# Calculated band gap, minimum optical phonon frequency and maximum zone-centre phonon frequency without LO shift of crystals that contain oxygen

The table below lists the band gap, minimum optical phonon frequency and maximum zone-centre phonon frequency without LO shift of 14 crystals that contain oxygen, all calculated with HSE06 in the unnamed code.

| crystal | structure | band gap (eV) | min. optical phonon at Γ (cm⁻¹) | max. phonon at Γ, no LO shift (cm⁻¹) |
|---|---|---|---|---|
| Li2O | antifluorite | 6.663 | 452 | 542 |
| IrO2 | rutile | 0.000 | 191 | 770 |
| ZrGeO4 | I4_1/a | 5.828 | 171 | 807 |
| MgSnO3 | R-3 | 4.592 | 160 | 651 |
| CoSnO3 | R-3 | 2.668 | 137 | 643 |
| Y4O | Pm-3m | 0.000 | 137 | 234 |
| Y2CdSiO6 | R-3 | 5.223 | 129 | 743 |
| ZrTiZn2O6 | R3 | 4.915 | 105 | 772 |
| AlCuO2 | P6_3/mmc | 3.485 | 71 | 870 |
| Sc2Ge2O7 | C2/m | 6.359 | 52 | 1040 |
| LuScNb2O8 | I-4m2 | 5.300 | −30 | 954 |
| La2TaN3O | Immm | 1.263 | −146 | 658 |
| Lu2TaN3O | Immm | 1.212 | −267 | 807 |
| Sc2TaN3O | Immm | 1.024 | −293 | 847 |

Sorting by maximum zone-centre phonon frequency without LO shift does not bring the band gap into any recognisable order. The maximum zone-centre phonon frequency without LO shift hardly differs between IrO2 (770 cm⁻¹) and ZrTiZn2O6 (772 cm⁻¹). The band gap does, though: 0.000 eV for IrO2, 4.915 eV for ZrTiZn2O6.

If you see a negative frequency in the phonon table, that is an imaginary mode, and it means the structure is not stable in the form given here.